# Crystals of space group P-3m1: mean nearest-neighbour distance and elastic constant C44

The values in the table are not measured but calculated: mean nearest-neighbour distance and elastic constant C44 for 14 crystals of space group P-3m1, obtained with PET-OMat-S in UPET.

| crystal | mean nearest-neighbour distance (Å) | C44 (GPa) |
|---|---|---|
| AlMoN2 | 2.067 | 199.5 |
| Co3B | 2.127 | 88.8 |
| Ti4BS2N | 2.265 | 145.2 |
| Ti4Sn2CN | 2.331 | 90.3 |
| NiWP2 | 2.346 | 134.0 |
| FeCo3 | 2.485 | 40.8 |
| NiCu2Ag | 2.540 | 37.3 |
| NiCu3Pt2 | 2.584 | 54.3 |
| TiWSe2 | 2.590 | 133.1 |
| MnCrSe2 | 2.648 | 30.7 |
| Mg2SnS3 | 2.686 | 43.9 |
| HgSn2Se3 | 2.858 | 2.7 |
| Zr2InTe3 | 3.002 | 30.1 |
| SrMg2Bi2 | 3.075 | 21.6 |

If we order the crystals by elastic constant C44, the mean nearest-neighbour distance mostly falls along the list. Check NiWP2 and Co3B for yourself. NiWP2 has the higher elastic constant C44 (134.0 GPa, against 88.8 GPa for Co3B), yet its mean nearest-neighbour distance (2.346 Å) is larger than that of Co3B (2.127 Å). Looking down the mean nearest-neighbour distance column, the largest value belongs to SrMg2Bi2 (3.075 Å) and the smallest to AlMoN2 (2.067 Å).